The table below collects the surface energy, work function, density of states near the Fermi level and mean nearest-neighbour distance for 8 films that contain nickel, computed with PBE in VASP.

```
crystal           crystal structure    film  surface energy (J/m²)  work function (eV)  DOS within 0.2 eV of the Fermi level (states/eV per atom)  mean nearest-neighbour distance (Å)
CoNiAs2(11-20)                P-3m1   3.6 Å                  0.543               4.798                                                        0.5                               2.3196
Co2NiSiGe(11-20)              P-6m2   7.6 Å                  1.615               4.759                                                        1.1                               2.3169
NiAs2(111)                 fluorite  10.2 Å                  0.562               4.751                                                        0.5                               2.5108
NiPtSiGe(100)                  P2_1   9.7 Å                  0.608               4.664                                                        0.5                               2.4100
NiPd(001)                      Pmmn  21.6 Å                  1.560               4.628                                                        1.7                               2.5428
LiNiP(100)                   P4/nmm   7.5 Å                  0.911               4.338                                                        0.6                               2.3174
FeCoNi(100)                    Imm2   5.0 Å                  2.295               4.284                                                        1.2                               2.4013
ZrNi(001)                      Cmcm   8.1 Å                  1.860               3.885                                                        1.0                               2.5757
```

Of all the crystals here, CoNiAs2(11-20) gives the largest work function, 4.798 eV, and ZrNi(001) the smallest work function, 3.885 eV. There's a trend here: go to a larger work function and the surface energy tends to be lower.

Not every pair fits. With 4.759 eV, Co2NiSiGe(11-20) has a larger work function than NiPtSiGe(100) (4.664 eV), and still its surface energy of 1.615 J/m² is higher than that of NiPtSiGe(100), 0.608 J/m². Similar work function doesn't mean similar surface energy, as Co2NiSiGe(11-20) (4.759 eV) and NiAs2(111) (4.751 eV) show with a surface energy of 1.615 J/m² and 0.562 J/m² respectively.